Films with (001) faces: calculated surface energy and mean nearest-neighbour distance

Using PET-OMat-S within UPET 0.3.1, we calculated the surface energy and mean nearest-neighbour distance of 11 films with (001) faces. The results are collected in the table.

```
crystal,crystal structure,film,surface energy (J/m²),mean nearest-neighbour distance (Å)
GaHg(001),P2_13,8.6 Å,0.1,2.7938
PtBi2(001),Pa-3,10.3 Å,0.3,2.7733
ScSb(001),rock salt,14.7 Å,0.5,2.9076
La(001),fcc,10.3 Å,0.6,3.6655
Ca2Ag7(001),Cmcm,21.4 Å,0.7,2.9080
CaSi(001),Cmcm,5.8 Å,0.9,2.7362
TiN(001),rock salt,4.2 Å,1.2,2.0666
MnP(001),Pnma,11.6 Å,1.9,2.2752
Co(001),fcc,19.1 Å,2.6,2.4731
CoB(001),Pnma,5.9 Å,2.9,1.8942
Ta2NbC3(001),Immm,18.9 Å,2.9,2.2072
```

- Among the crystals considered, La(001) has the largest mean nearest-neighbour distance (3.6655 Å), while CoB(001) has the smallest (1.8942 Å).
- Crystals with a larger mean nearest-neighbour distance tend to have a lower surface energy.
- This tendency is not without exceptions. Although La(001) has the larger mean nearest-neighbour distance (3.6655 Å against 2.7938 Å for GaHg(001)), its surface energy of 0.6 J/m² is higher than that of GaHg(001), 0.1 J/m².
- Similarly, Ca2Ag7(001) and PtBi2(001) depart from the trend: although the mean nearest-neighbour distance of Ca2Ag7(001) is larger (2.9080 Å compared with 2.7733 Å), its surface energy is higher (0.7 J/m² versus 0.3 J/m²).